The table below lists 13 films with (11-20) faces with their minimum direct gap and electron affinity, all calculated with PBEsol in VASP.

| crystal | crystal structure | film | minimum direct gap (eV) | electron affinity (eV) |
|---|---|---|---|---|
| La2MgTiO6(11-20) | R-3 | 5.6 Å | 3.54 | 2.398 |
| MgCdS2(11-20) | P3m1 | 8.2 Å | 2.49 | 3.875 |
| CaMgTe2(11-20) | P3m1 | 7.1 Å | 2.46 | 2.851 |
| LiAlS2(11-20) | R3m | 11.3 Å | 2.36 | 3.773 |
| MgZnO2(11-20) | P-6m2 | 5.2 Å | 2.31 | 3.560 |
| SrCeO3(11-20) | P3m1 | 5.7 Å | 1.91 | 2.325 |
| Zn2TeS(11-20) | R3m | 6.1 Å | 1.91 | 3.791 |
| In5SbP4(11-20) | R3m | 4.2 Å | 1.76 | 3.660 |
| AlIn2P3(11-20) | P3m1 | 8.1 Å | 1.58 | 4.097 |
| GaInS3(11-20) | R3c | 9.5 Å | 1.03 | 5.420 |
| BaPbH6(11-20) | R-3m | 7.2 Å | 0.60 | 4.244 |
| MgZnCdP2(11-20) | – | 8 Å, Cd at the surface | 0.33 | 4.062 |
| ZnGeN2(11-20) | P3m1 | 7.9 Å | 0.18 | 5.031 |

La2MgTiO6(11-20) has the largest minimum direct gap of the table, 3.54 eV. At the other end is ZnGeN2(11-20), with 0.18 eV. There is a general tendency for the minimum direct gap to be smaller in crystals whose electron affinity is larger.

An exception appears with MgCdS2(11-20) and SrCeO3(11-20). The minimum direct gap of MgCdS2(11-20) is larger (2.49 eV, against 1.91 eV for SrCeO3(11-20)), even though MgCdS2(11-20) has the larger electron affinity (3.875 eV, against 2.325 eV). Averaged over the 3 crystals that contain oxygen, the minimum direct gap is 2.59 eV, compared with 1.47 eV for the remaining crystals.